## Results for films that contain nitrogen: density of states near the Fermi level, mean nearest-neighbour distance and surface energy

Using PBEsol in Quantum ESPRESSO 7.5, we calculate the density of states near the Fermi level, mean nearest-neighbour distance and surface energy for each of 8 films that contain nitrogen. The table shows the values.

```
crystal        crystal structure    film  DOS within 0.2 eV of the Fermi level (states/eV per atom)  mean nearest-neighbour distance (Å)  surface energy (J/m²)
TiVN2(110)                P4/mmm   4.1 Å                                                        0.8                               2.0186                    1.3
ZrHf5N6(100)                C2/m   6.8 Å                                                        0.3                               2.1914                    1.7
WMo2N3(11-20)              P-6m2   8.5 Å                                                        0.6                               2.0981                    2.2
WMoN2(100)                  Imm2   7.1 Å                                                        0.6                               2.1079                    2.2
HfTiN(100)                  Cmmm  13.9 Å                                                        0.6                               2.1088                    2.3
Nb3VN4(11-20)              P-6m2   4.4 Å                                                        0.7                               1.9752                    2.8
ZrN(110)               rock salt   9.6 Å                                                        0.3                               2.2000                    2.8
Ta3CN2(010)                 Amm2   9.2 Å                                                        0.5                               2.0418                    3.5
```

The density of states near the Fermi level tends to fall as the mean nearest-neighbour distance rises: where the mean nearest-neighbour distance is larger, the density of states near the Fermi level is mostly lower. The tendency does not hold for WMoN2(100) and Ta3CN2(010). Although WMoN2(100) has the larger mean nearest-neighbour distance of the two, 2.1079 Å against 2.0418 Å, its density of states near the Fermi level of 0.6 states/eV per atom is higher than the 0.5 states/eV per atom of Ta3CN2(010).